# Results for films that contain germanium: ionisation energy and surface energy relative to the bulk and H2

Runs with PBEsol in GPAW give the ionisation energy and surface energy relative to the bulk and H2 of 14 films that contain germanium shown below.

```
crystal          crystal structure              film  ionisation energy (eV)  surface energy against bulk and H2 (J/m²)
GeSn(110)              zinc blende   6.5 Å, H-capped                    4.60                                       0.43
Ge5Sn(010)                    Imm2  18.5 Å, H-capped                    4.13                                       0.39
SiGe3Sn2(010)                   Cm   8.4 Å, H-capped                    4.56                                       0.36
Ge3Sn(11-20)                  P3m1   4.2 Å, H-capped                    5.34                                       0.35
SiGe5(100)                   I-4m2   8.0 Å, H-capped                    4.46                                       0.34
SiGe3(11-20)                  P3m1   7.9 Å, H-capped                    4.69                                       0.31
Si2Ge3Sn(100)                I-4m2   4.0 Å, H-capped                    4.67                                       0.29
Si3GeSn2(100)                I-4m2   6.2 Å, H-capped                    4.60                                       0.27
SiGe(11-20)               wurtzite   7.8 Å, H-capped                    4.76                                       0.27
Si2GeSn(11-20)                P3m1   6.1 Å, H-capped                    5.06                                       0.23
Si4GeSn(010)                  Imm2   4.0 Å, H-capped                    4.76                                       0.22
Si3Ge(11-20)                   R3m   5.8 Å, H-capped                    4.76                                       0.21
Si3Ge2Sn(11-20)               P3m1   8.0 Å, H-capped                    4.56                                       0.18
Ge2SnC3(010)                  Imm2   5.0 Å, H-capped                    4.41                                      -0.26
```

In this set, ionisation energies do not follow surface energies relative to the bulk and H2 in any clear way.